I have now computed ionisation energy, band gap and electron affinity for 9 films that contain tin with r2SCAN+D3(BJ), running VASP, and the results are collected in the following table. The starting point was a set of structures relaxed earlier with PBEsol.

```
crystal         crystal structure              film  ionisation energy (eV)  band gap (eV)  electron affinity (eV)
Sn3PbO8(010)                 Cmmm            10.3 Å                    7.49           0.50                    6.99
SnSiO4(010)                  Cmmm            12.9 Å                    7.59           2.03                    5.56
Ag3SnP7(010)               P2_1/m            11.0 Å                    5.24           0.24                    5.00
SnS2(110)                   I-42d            12.2 Å                    6.76           1.89                    4.86
MgSnN2(11-20)                 R3m             6.8 Å                    5.27           0.64                    4.63
SiGeSn(001)                  C2/m  16.0 Å, H-capped                    4.70           0.80                    3.90
SiGeSn2(11-20)                R3m   4.3 Å, H-capped                    5.07           2.03                    3.04
NaSnN(11-20)               P6_3mc             8.3 Å                    3.55           0.74                    2.81
Ba2SnO4(001)               I4/mmm            19.9 Å                    3.91           3.08                    0.83
```

On the whole, a larger electron affinity is mostly found in the crystals whose ionisation energy is higher. The trend fails for SnSiO4(010) and Sn3PbO8(010). SnSiO4(010) leads in ionisation energy, 7.59 eV to 7.49 eV, and yet its electron affinity of 5.56 eV is smaller than the 6.99 eV of Sn3PbO8(010). Sn3PbO8(010) comes out with the largest electron affinity in the table, 6.99 eV, while the smallest electron affinity, 0.83 eV, belongs to Ba2SnO4(001).